Using VASP with PBE, the net spin moment per atom, degree of spin polarisation near the Fermi level, lattice parameter a and density of states near the Fermi level were calculated for 7 crystals of space group Pnnm. The table below shows what came out.

| crystal | net moment per atom (μB) | degree of spin polarisation (%) | a (Å) | DOS within 0.2 eV of the Fermi level (states/eV per atom) |
|---|---|---|---|---|
| FeSb2 | 0.3 | 66 | 5.757 | 0.8 |
| VS2 | 0.1 | 17 | 5.721 | 0.8 |
| CoSe2 | 0.1 | 6 | 4.889 | 0.7 |
| Ag3Ir | 0.1 | 8 | 5.086 | 0.6 |
| CrSb2 | 1.0 | 9 | 5.970 | 0.5 |
| VSe2 | 0.4 | 58 | 5.470 | 0.4 |
| CrGeTe2 | 1.0 | 98 | 6.810 | 0.3 |

As a rule, crystals with a larger lattice parameter a also have a higher degree of spin polarisation near the Fermi level, though the rule does not hold in every case. One exception is given by CrSb2 and VSe2, with values of lattice parameter a of 5.970 Å and 5.470 Å and values of degree of spin polarisation near the Fermi level of 9 % and 58 %. Here the crystal with the larger lattice parameter a, CrSb2, has the lower degree of spin polarisation near the Fermi level. It is instructive to compare FeSb2 with VS2. Their lattice parameter a is almost the same (5.757 Å and 5.721 Å), yet the degree of spin polarisation near the Fermi level is 66 % for FeSb2 and 17 % for VS2.